### Calculated mean nearest-neighbour distance and maximum atomic spin moment for films with (110) faces

We calculated the mean nearest-neighbour distance and maximum atomic spin moment of 9 films with (110) faces with PBE, using VASP 6.6.1, and the results are collected in the table.

```json
[
  {"crystal": "Nb3Fe2(110)", "crystal structure": "–", "film": "12 Å, Fe at the surface", "mean nearest-neighbour distance (Å)": 2.59, "max. spin moment of an atom (μB)": 2.5},
  {"crystal": "AlFe(110)", "crystal structure": "–", "film": "8 Å, Al at the surface", "mean nearest-neighbour distance (Å)": 2.51, "max. spin moment of an atom (μB)": 2.1},
  {"crystal": "ScHfCo2(110)", "crystal structure": "Heusler", "film": "4.4 Å", "mean nearest-neighbour distance (Å)": 2.50, "max. spin moment of an atom (μB)": 0.0},
  {"crystal": "Fe2Ni(110)", "crystal structure": "I4/mmm", "film": "5.3 Å", "mean nearest-neighbour distance (Å)": 2.47, "max. spin moment of an atom (μB)": 2.9},
  {"crystal": "Fe(110)", "crystal structure": "fcc", "film": "4.9 Å", "mean nearest-neighbour distance (Å)": 2.46, "max. spin moment of an atom (μB)": 2.9},
  {"crystal": "FeNi(110)", "crystal structure": "P4mm", "film": "7.1 Å", "mean nearest-neighbour distance (Å)": 2.46, "max. spin moment of an atom (μB)": 3.0},
  {"crystal": "TiAlCo2(110)", "crystal structure": "P4/mmm", "film": "4.2 Å", "mean nearest-neighbour distance (Å)": 2.42, "max. spin moment of an atom (μB)": 0.0},
  {"crystal": "TiCo2Sn(110)", "crystal structure": "Heusler", "film": "4.3 Å", "mean nearest-neighbour distance (Å)": 2.37, "max. spin moment of an atom (μB)": 0.1},
  {"crystal": "Fe2NiNO(110)", "crystal structure": "I4mm", "film": "7.9 Å", "mean nearest-neighbour distance (Å)": 1.94, "max. spin moment of an atom (μB)": 3.5}
]
```

AlFe(110) and ScHfCo2(110) have nearly the same mean nearest-neighbour distance, 2.51 Å and 2.50 Å, yet their maximum atomic spin moments differ clearly: 2.1 μB against 0.0 μB. Between the mean nearest-neighbour distance and the maximum atomic spin moment there is no clear relation in this table. If we separate out the 3 crystals that contain cobalt, their mean maximum atomic spin moment is 0.0 μB, against 2.8 μB for the rest.